Calculated density and maximum zone-centre phonon frequency without LO shift for crystals of space group Cm that contain nitrogen

Each row is one of 8 crystals of space group Cm that contain nitrogen. The columns give the density and maximum zone-centre phonon frequency without LO shift. These are calculated values, obtained with PET-MAD-S 1.6 in UPET 0.3.1.

| crystal | density (g/cm³) | max. phonon at Γ, no LO shift (cm⁻¹) |
|---|---|---|
| Al6GaAs6N | 4.002 | 625.85 |
| HfTiCN | 9.510 | 689.04 |
| Al3Ga3P2N4 | 4.191 | 732.05 |
| ScAl4InN6 | 4.151 | 732.65 |
| Al4Ga2AsN5 | 4.445 | 753.02 |
| CdGe2SnN4 | 6.608 | 841.66 |
| InBPN | 5.254 | 1004.03 |
| ScAl3B2N6 | 3.138 | 1287.48 |

The density does not follow the maximum zone-centre phonon frequency without LO shift in any clear way in these data. The highest density belongs to HfTiCN (9.510 g/cm³). The lowest density belongs to ScAl3B2N6 (3.138 g/cm³). The 5 crystals that contain aluminium have a mean density of 3.985 g/cm³. The others have a mean of 7.124 g/cm³.